**Point defects in crystals that contain silicon compared by defect formation energy and maximum gap near the Fermi level**

This table holds 9 point defects in crystals that contain silicon. Each row gives the defect formation energy and maximum gap near the Fermi level, calculated with PBEsol in GPAW.

| crystal | crystal structure | defect | defect formation energy (eV) | max. gap near the Fermi level (eV) |
|---|---|---|---|---|
| Si3SnO8 | C2 | Si vacancy (site 2 of 2), cell of 23 atoms | 15.67 | 2.13 |
| Si2Ge3SnN8 | Imm2 | Ge vacancy (6-fold site), cell of 27 atoms | 7.85 | 1.64 |
| SiC | wurtzite | Si vacancy, cell of 35 atoms | 7.47 | 1.55 |
| HfSiGe2O8 | Cmmm | O vacancy (next to 2 Ge and 1 Si), cell of 23 atoms | 4.24 | 1.24 |
| SiGe5N8 | Pm | N vacancy (site 3 of 8), cell of 27 atoms | 2.59 | 0.52 |
| SiSn | zinc blende | Li interstitial, cell of 33 atoms | 0.04 | 0.45 |
| Si4GeSn | P-1 | Si-on-Ge antisite, cell of 36 atoms | 0.01 | 0.39 |
| Si3Ge5 | Cm | Ge-on-Si antisite (site 2 of 3), cell of 32 atoms | -0.04 | 0.47 |
| SiGe | zinc blende | Si-on-Ge antisite, cell of 54 atoms | -0.13 | 0.47 |

The maximum gap near the Fermi level of the Si vacancy in Si3SnO8 is 2.13 eV. This is the largest value here. The smallest value belongs to the Si-on-Ge antisite in Si4GeSn, at 0.39 eV. As a rule, a higher defect formation energy comes with a larger maximum gap near the Fermi level. The rule is a tendency, not a law.

An exception is the Si-on-Ge antisite in Si4GeSn against the Si-on-Ge antisite in SiGe: the Si-on-Ge antisite in Si4GeSn has the higher defect formation energy of the two (0.01 eV against -0.13 eV), yet its maximum gap near the Fermi level of 0.39 eV is smaller than that of the Si-on-Ge antisite in SiGe (0.47 eV). Group the crystals. Those that contain germanium (6 of them) average 0.79 eV in maximum gap near the Fermi level. The remaining ones average 1.38 eV.

The defects have no charge, and their energies assume exchange of atoms with the pure elements.